Results for crystals that contain tungsten: minimum direct gaps

Below are minimum direct gaps for 6 crystals that contain tungsten. These are calculated values, obtained with revPBE in GPAW. All structures had first been relaxed using PBE+D3(BJ). Mean atomic masses are given from the formula and are not calculation results.

| crystal | structure | minimum direct gap (eV) | mean atomic mass (u) |
|---|---|---|---|
| WS2 | R3m | 1.915 | 82.7 |
| WSe2 | P6_3/mmc | 1.564 | 113.9 |
| WSeS | Cm | 1.409 | 98.3 |
| W4TeSe7 | P3m1 | 1.187 | 118.0 |
| W2TeS3 | P3m1 | 1.076 | 98.6 |
| WMoTeS3 | P3m1 | 0.803 | 83.9 |

WS2 has the largest minimum direct gap in the table, at 1.915 eV. WMoTeS3 has the smallest, at 0.803 eV. We find no clear trend of the minimum direct gap with the mean atomic mass in this set.